## Computed formation energy, density and mean nearest-neighbour distance for crystals that contain silicon

For 10 crystals that contain silicon I ran optB88-vdW calculations in SIESTA 5.4.2 to get the formation energy, density and mean nearest-neighbour distance. The values are in the table. The mean atomic mass is fixed by the formula, so it is not part of the calculated results.

\begin{tabular}{lrrrrr}
\hline
crystal & structure & formation energy (eV/atom) & mean atomic mass (u) & density (g/cm³) & mean nearest-neighbour distance (Å) \\
\hline
HfTa3Si8 & Amm2 & -0.238 & 78.8 & 8.31 & 2.5535 \\
BaAlSi & P-6m2 & -0.545 & 64.1 & 3.80 & 2.8710 \\
Si3Ge3N8 & Imm2 & -0.641 & 29.6 & 5.16 & 1.8855 \\
NiSi2 & fluorite & -0.236 & 38.3 & 4.62 & 2.3752 \\
NiRu3Si8 & Pm-3m & -0.197 & 48.9 & 5.32 & 2.3898 \\
NiPt3Si2Ge2 & Pm & -0.452 & 105.7 & 11.13 & 2.4285 \\
Si4GeC3 & Cm & 0.597 & 27.6 & 3.52 & 1.8935 \\
Mg4SiPbO8 & F-43m & -2.632 & 32.9 & 4.88 & 1.9214 \\
CoNi3Pt2Si6 & P4mm & -0.378 & 66.1 & 8.43 & 2.3588 \\
SiSnPb2Sb4 & I-4 & 0.160 & 131.0 & 7.28 & 2.9874 \\
\hline
\end{tabular}

As a rough rule, a larger mean nearest-neighbour distance comes with a higher mean atomic mass in these crystals. Compare BaAlSi and NiPt3Si2Ge2. The mean nearest-neighbour distance of BaAlSi is larger (2.8710 Å against 2.4285 Å), and still its mean atomic mass is lower (64.1 u against 105.7 u). Of all rows, SiSnPb2Sb4 shows the largest mean nearest-neighbour distance, at 2.9874 Å. The smallest mean nearest-neighbour distance belongs to Si3Ge3N8, at 1.8855 Å.